**Computed shear modulus, mean nearest-neighbour distance and Poisson's ratio across crystals of space group P-3m1**

Calculated with SevenNet-l3i5 in SevenNet, the shear modulus, mean nearest-neighbour distance and Poisson's ratio of 16 crystals of space group P-3m1 are collected in the table below.

```
crystal       shear modulus (GPa)  mean nearest-neighbour distance (Å)  Poisson's ratio
Hf2TiC2N                   148.86                                2.252            0.239
Hf3V3Al6C10                122.24                                2.075            0.245
Hf3Nb3Al6C10               116.54                                2.112            0.261
Hf3Ta3Al6C10               113.82                                2.108            0.272
Co2Ir                      111.80                                2.497            0.318
Ba2SrNb3O9                  74.53                                2.234            0.307
LuGa2InO6                   73.16                                2.014            0.309
MnNi9Pt2                    70.90                                2.535            0.339
Sr3MgNb2O9                  64.68                                2.161            0.291
PdRu                        59.40                                2.690            0.376
AlGa3Cu4O8                  58.89                                1.901            0.334
Ba3SrMn4O12                 58.35                                2.128            0.264
Pb3Te2S                     20.86                                3.158            0.284
Ba8S7O                      17.61                                3.096            0.319
AlInCu2Se4                  13.04                                2.361            0.383
Rb2ZnPtCl6                   4.56                                2.705            0.374
```

Poisson's ratio ranges from 0.239 for Hf2TiC2N up to 0.383 for AlInCu2Se4. Poisson's ratio and shear modulus tend to move in opposite directions here, with some exceptions. Against the tendency, Co2Ir shows a higher Poisson's ratio than Ba3SrMn4O12 (0.318 vs. 0.264), while its shear modulus is higher (111.80 GPa vs. 58.35 GPa). Likewise, MnNi9Pt2 shows a higher Poisson's ratio than Pb3Te2S (0.339 vs. 0.284), while its shear modulus is higher (70.90 GPa vs. 20.86 GPa).